Calculated outward shift of the neighbours, maximum shift of a host atom and defect formation energy of tellurium vacancies

The table lists the calculated outward shift of the neighbours, maximum shift of a host atom and defect formation energy of 12 tellurium vacancies, obtained at the PBEsol level with VASP 6.6.1.

```json
[
  {"crystal": "BiSbTeSe2", "crystal structure": "–", "defect": "Te vacancy (next to 4 Bi and 2 Sb), sheet, cell of 19 atoms", "mean outward shift of neighbours (Å)": -0.14, "max. shift of a host atom (Å)": 0.28, "defect formation energy (eV)": 1.743},
  {"crystal": "Y2TeSe", "crystal structure": "R-3m", "defect": "Te vacancy, cell of 27 atoms", "mean outward shift of neighbours (Å)": -0.09, "max. shift of a host atom (Å)": 0.10, "defect formation energy (eV)": 3.463},
  {"crystal": "ZnCdTe2", "crystal structure": "P-4m2", "defect": "Te vacancy, cell of 31 atoms", "mean outward shift of neighbours (Å)": -0.12, "max. shift of a host atom (Å)": 0.85, "defect formation energy (eV)": 2.382},
  {"crystal": "Bi2Sb2Te5Se", "crystal structure": "–", "defect": "Te vacancy (next to 2 Bi and 1 Sb), sheet, cell of 19 atoms", "mean outward shift of neighbours (Å)": -0.08, "max. shift of a host atom (Å)": 0.16, "defect formation energy (eV)": 1.180},
  {"crystal": "MgTe", "crystal structure": "Imm2", "defect": "Te vacancy, +0.5% biaxial strain in the (110) plane, cell of 31 atoms", "mean outward shift of neighbours (Å)": -0.39, "max. shift of a host atom (Å)": 0.42, "defect formation energy (eV)": 1.819},
  {"crystal": "KLiTe", "crystal structure": "P4/nmm", "defect": "Te vacancy, +1.5% biaxial strain in the (001) plane, cell of 23 atoms", "mean outward shift of neighbours (Å)": -0.03, "max. shift of a host atom (Å)": 0.05, "defect formation energy (eV)": 3.939},
  {"crystal": "Zn3Te2S", "crystal structure": "P3m1", "defect": "Te vacancy (site 3 of 4), cell of 35 atoms", "mean outward shift of neighbours (Å)": -0.40, "max. shift of a host atom (Å)": 0.69, "defect formation energy (eV)": 2.751},
  {"crystal": "Zn5HgTe6", "crystal structure": "P3m1", "defect": "Te vacancy (site 4 of 6), cell of 35 atoms", "mean outward shift of neighbours (Å)": -0.48, "max. shift of a host atom (Å)": 0.77, "defect formation energy (eV)": 1.423},
  {"crystal": "Te2Se7", "crystal structure": "P1", "defect": "Te vacancy (site 1 of 2), cell of 35 atoms", "mean outward shift of neighbours (Å)": -0.11, "max. shift of a host atom (Å)": 0.25, "defect formation energy (eV)": 1.181},
  {"crystal": "LaCeSb2Te2", "crystal structure": "P4mm", "defect": "Te vacancy (next to 4 Ce and 1 La), cell of 23 atoms", "mean outward shift of neighbours (Å)": 0.09, "max. shift of a host atom (Å)": 0.09, "defect formation energy (eV)": 3.061},
  {"crystal": "Zn2TeSe", "crystal structure": "P3m1", "defect": "Te vacancy, cell of 35 atoms", "mean outward shift of neighbours (Å)": -0.35, "max. shift of a host atom (Å)": 0.74, "defect formation energy (eV)": 2.602},
  {"crystal": "Zn3Hg3Te5Se", "crystal structure": "P3m1", "defect": "Te vacancy (site 4 of 5), cell of 35 atoms", "mean outward shift of neighbours (Å)": -0.47, "max. shift of a host atom (Å)": 0.78, "defect formation energy (eV)": 1.662}
]
```

Crystals with a larger maximum shift of a host atom mostly had a smaller outward shift of the neighbours. Not every pair followed this tendency. The Te vacancy in ZnCdTe2 had the larger maximum shift of a host atom (0.85 Å against 0.69 Å for the Te vacancy in Zn3Te2S), yet its outward shift of the neighbours was larger: -0.12 Å against -0.40 Å. The mean outward shift of the neighbours was -0.36 Å for the 5 crystals that contain zinc and -0.11 Å for the remainder. At one end of the range was the Te vacancy in LaCeSb2Te2, with an outward shift of the neighbours of 0.09 Å. At the other was the Te vacancy in Zn5HgTe6, with -0.48 Å.

Each defect carried no charge, and its energy was counted relative to the pure elements with which atoms were exchanged.